The table lists the elastic constant C33, lattice parameter a, band gap and elastic constant C11 of 10 crystals of space group P3m1. All values were calculated with LDA in VASP 6.6.1.

| crystal | C33 (GPa) | a (Å) | band gap (eV) | C11 (GPa) |
|---|---|---|---|---|
| MgCdSe2 | 81 | 4.221 | 1.271 | 76 |
| MgCdTe2 | 69 | 4.528 | 1.288 | 61 |
| TiAsCl | 50 | 3.412 | 0.394 | 114 |
| MgHgSe2 | 80 | 4.250 | 0.234 | 75 |
| In2AsP | 126 | 4.183 | 0.000 | 109 |
| LiBS2 | 135 | 3.287 | 0.708 | 123 |
| Al2GaInP4 | 175 | 3.896 | 1.110 | 146 |
| CaZnO2 | 134 | 3.461 | 1.639 | 147 |
| Al3In3As5P | 132 | 4.103 | 0.510 | 121 |
| MgZnSe2 | 105 | 4.041 | 1.584 | 89 |

Among these crystals, Al2GaInP4 has the highest elastic constant C33 (175 GPa) and TiAsCl the lowest elastic constant C33 (50 GPa). Crystals with a higher elastic constant C33 tend to have a higher elastic constant C11 as well. MgCdSe2 and TiAsCl go against this. Although MgCdSe2 has the higher elastic constant C33 of the two (81 GPa and 50 GPa), its elastic constant C11 of 76 GPa is lower than the 114 GPa of TiAsCl. One element is exchanged down its group, and the elastic constant C33 goes down with each exchange: MgZnSe2 105 GPa, MgCdSe2 81 GPa, MgHgSe2 80 GPa. The mean elastic constant C33 is 144 GPa for the 3 crystals that contain indium and 93 GPa for all others.